Calculated maximum atomic spin moment and density of states near the Fermi level of crystals of space group P-6m2 that contain germanium

Listed: 9 crystals of space group P-6m2 that contain germanium, with their maximum atomic spin moment and density of states near the Fermi level from PBE calculations in GPAW.

```
crystal     max. spin moment of an atom (μB)  DOS within 0.2 eV of the Fermi level (states/eV per atom)
V3GeS4O                                  1.9                                                       0.59
Cr3Fe3Ge2                                1.9                                                       0.86
Co4PtGe                                  1.7                                                       1.20
Fe2GeP                                   1.3                                                       0.61
Co2PdIrGe2                               1.2                                                       0.86
AlCo4Ge                                  1.1                                                       1.61
Co4GeSn                                  0.9                                                       1.44
Co3Ge2                                   0.9                                                       0.91
Ru6GePb                                  0.5                                                       1.36
```

The density of states near the Fermi level tends to be lower where the maximum atomic spin moment is larger. An exception: the maximum atomic spin moment of Co4PtGe is larger than that of Co2PdIrGe2 (1.7 μB against 1.2 μB), but its density of states near the Fermi level is higher (1.20 states/eV per atom against 0.86 states/eV per atom).